Computed density and volume per atom, crystals of space group Pmm2

VASP was used with r2SCAN+rVV10 to calculate the density and volume per atom of the 10 crystals of space group Pmm2 tabulated below.

| crystal | density (g/cm³) | volume per atom (Å³) |
|---|---|---|
| AlB3N4 | 2.33 | 10.3 |
| TiSiC2 | 3.69 | 11.2 |
| ZrTiI2N2 | 5.15 | 22.6 |
| CdHgTeSe | 6.78 | 31.8 |
| WMo3Se8 | 7.36 | 20.8 |
| WMo3Te8 | 8.01 | 25.8 |
| NbMoN2 | 8.55 | 10.5 |
| TaNbP2 | 8.82 | 15.8 |
| ReW2MoTe8 | 8.95 | 25.8 |
| WMoN2 | 12.59 | 10.1 |

There is no discernible trend connecting volume per atom with density in this set. Throughout this data set, density is taken as mean atomic mass divided by volume per atom. In u and Å³ this gives u/Å³, and multiplying by 1.6605 converts it to g/cm³. The values of density span from 2.33 g/cm³ (AlB3N4) up to 12.59 g/cm³ (WMoN2).